We look at 15 films with (0001) faces in this table. The density of states near the Fermi level and work function were calculated with LDA, using Quantum ESPRESSO. The geometry of each crystal was relaxed earlier, using PBEsol.

| crystal | crystal structure | film | DOS within 0.2 eV of the Fermi level (states/eV per atom) | work function (eV) |
|---|---|---|---|---|
| Co(0001) | – | 10 Å, Co at the surface | 0.960 | 5.385 |
| PtRu2(0001) | – | 13 Å, Pt at the surface | 0.948 | 5.827 |
| Pt2Sn3(0001) | P6_3/mmc | 19.5 Å | 0.403 | 4.226 |
| Cu(0001) | – | 10 Å, Cu at the surface | 0.355 | 5.191 |
| Mg2AuHg(0001) | – | 8 Å, Hg at the surface | 0.395 | 4.534 |
| Rh(0001) | – | 9 Å, Rh at the surface | 1.992 | 5.650 |
| Mg(0001) | R-3m | 20.8 Å | 0.427 | 3.803 |
| Ba5Pb9Sb6(0001) | – | 14 Å, Sb at the surface | 0.607 | 3.654 |
| Ru(0001) | – | 13 Å, Ru at the surface | 0.969 | 5.379 |
| CoNi2(0001) | CdI2 type | 12.0 Å | 1.313 | 5.298 |
| RhIr(0001) | – | 9 Å, Ir at the surface | 1.550 | 5.904 |
| PdRh(0001) | – | 9 Å, Pd at the surface | 1.616 | 5.518 |
| BaPb3(0001) | – | 14 Å, Pb at the surface | 0.461 | 3.429 |
| NbSi2(0001) | P6_222 | 6.6 Å | 0.899 | 4.314 |
| TaMo4(0001) | – | 14 Å, Mo at the surface | 0.730 | 4.274 |

Compare the work function with the density of states near the Fermi level. On the whole, a larger work function comes with a higher density of states near the Fermi level. The tendency does not always hold. For Cu(0001) the work function is 5.191 eV, for Ba5Pb9Sb6(0001) it is 3.654 eV. The density of states near the Fermi level of Cu(0001) is 0.355 states/eV per atom, which is lower than the 0.607 states/eV per atom of Ba5Pb9Sb6(0001). The same happens with PtRu2(0001) and CoNi2(0001). PtRu2(0001) has a larger work function than CoNi2(0001) (5.827 eV vs. 5.298 eV). But the density of states near the Fermi level of PtRu2(0001) is lower: 0.948 states/eV per atom vs. 1.313 states/eV per atom.